Band gap and refractive index of crystals of space group C2/m

Calculated with r2SCAN+D3(BJ) in the unnamed code: band gap and refractive index for 12 crystals of space group C2/m. Geometries come from an earlier relaxation with r2SCAN. The mean atomic mass column comes from the formula, not from the calculations.

```
crystal    mean atomic mass (u)  band gap (eV)  long-wavelength refractive index
ZrO2                       41.1           4.95                             2.002
Na3Y2ScO6                  32.3           4.91                             1.851
TaGaO4                     52.4           4.71                             1.987
Ba2LaTaO6                  69.1           4.13                             2.078
NbGaO4                     37.8           4.05                             2.053
Ca2LaTaO6                  49.6           3.95                             2.030
LaMg2TaO6                  46.4           3.69                             1.968
LaCO                       55.6           3.39                             2.083
Y2ScAg3O6                  53.5           2.74                             2.204
Y2ScCu3O6                  42.5           2.73                             2.218
CaMgSe2                    55.6           2.68                             2.100
LaCS                       61.0           2.01                             2.422
```

Refractive index spans from 1.851 for Na3Y2ScO6 to 2.422 for LaCS. Band gap tends to be smaller where refractive index is higher. One exception: the refractive index of Ba2LaTaO6 is higher than that of LaMg2TaO6, 2.078 against 1.968, yet its band gap, 4.13 eV, is larger than 3.69 eV.